### Crystals of space group Cm: Debye temperature, longitudinal speed of sound and volume per atom

Each of the 15 crystals of space group Cm in the table was calculated with MACE-MPA-0 in MACE, and the table gives the resulting Debye temperature, longitudinal speed of sound and volume per atom.

| crystal | elastic Debye temperature (K) | longitudinal speed of sound (km/s) | volume per atom (Å³) |
|---|---|---|---|
| AlGa2BSb4 | 244.65 | 4.16 | 26.77 |
| Ti2CuW2 | 311.39 | 4.50 | 15.39 |
| MgZnSn2O6 | 324.16 | 3.85 | 12.83 |
| Al5GaAs5P | 369.07 | 5.98 | 22.93 |
| TaCrWAsP2 | 427.77 | 5.59 | 14.78 |
| Co2NiCu | 471.44 | 5.87 | 11.20 |
| TaW3Si4Ge4 | 492.95 | 6.13 | 14.61 |
| YAl2Ga4InN8 | 511.19 | 6.62 | 12.63 |
| Ga3InN4 | 520.83 | 6.37 | 12.64 |
| Ta3Nb4VC2N6 | 526.32 | 6.97 | 10.87 |
| Zr3Ti3WN7 | 542.54 | 7.00 | 10.89 |
| HfTaNbN3 | 544.35 | 6.61 | 11.05 |
| AlGaInN3 | 557.58 | 7.00 | 12.59 |
| Al3GaIn2N6 | 588.01 | 7.31 | 12.40 |
| ZrSi4Ge2SnO16 | 801.88 | 8.90 | 9.58 |

In most pairs of crystals, the one with the higher longitudinal speed of sound also has the higher Debye temperature. The tendency does not hold for Ta3Nb4VC2N6 and HfTaNbN3. Although the longitudinal speed of sound of Ta3Nb4VC2N6 is higher (6.97 km/s compared with 6.61 km/s), its Debye temperature of 526.32 K is lower than the 544.35 K of HfTaNbN3. The highest Debye temperature in the table belongs to ZrSi4Ge2SnO16 (801.88 K), the lowest to AlGa2BSb4 (244.65 K).